The values of band gaps in the table come from HSE06@PBE calculations in GPAW on 10 crystals of four elements. Before these calculations, we relax the crystal structures with r2SCAN+D3(BJ). The formula alone fixes the mean atomic mass, so the calculations do not affect it.

```json
[
  {"crystal": "Be4IBr6Cl", "structure": "Pm", "mean atomic mass (u)": 56.49, "band gap (eV)": 6.0},
  {"crystal": "Al6Te2Se3S", "structure": "Cm", "mean atomic mass (u)": 57.17, "band gap (eV)": 1.8},
  {"crystal": "Ga6In2Se5S3", "structure": "P3m1", "mean atomic mass (u)": 71.19, "band gap (eV)": 1.4},
  {"crystal": "ZrHf2Se2S4", "structure": "C2/m", "mean atomic mass (u)": 81.60, "band gap (eV)": 1.6},
  {"crystal": "AuSbP2Se6", "structure": "C2", "mean atomic mass (u)": 85.45, "band gap (eV)": 1.6},
  {"crystal": "In4TeSe2S", "structure": "Cm", "mean atomic mass (u)": 97.11, "band gap (eV)": 1.0},
  {"crystal": "Pt2SnSe4S2", "structure": "C2", "mean atomic mass (u)": 98.76, "band gap (eV)": 1.3},
  {"crystal": "Bi4S4ICl3", "structure": "Pm", "mean atomic mass (u)": 99.78, "band gap (eV)": 2.4},
  {"crystal": "In4Te2SeS", "structure": "Cm", "mean atomic mass (u)": 103.19, "band gap (eV)": 0.6},
  {"crystal": "Ga4Tl4Se7S", "structure": "P3m1", "mean atomic mass (u)": 105.08, "band gap (eV)": 0.3}
]
```

Crystals with a larger band gap mostly have a lower mean atomic mass. Bi4S4ICl3 and Ga6In2Se5S3 run against this tendency: Bi4S4ICl3 has the larger band gap of the two (2.4 eV against 1.4 eV), yet its mean atomic mass, 99.78 u, is higher than that of Ga6In2Se5S3, 71.19 u. The band gap ranges from 0.3 eV for Ga4Tl4Se7S to 6.0 eV for Be4IBr6Cl.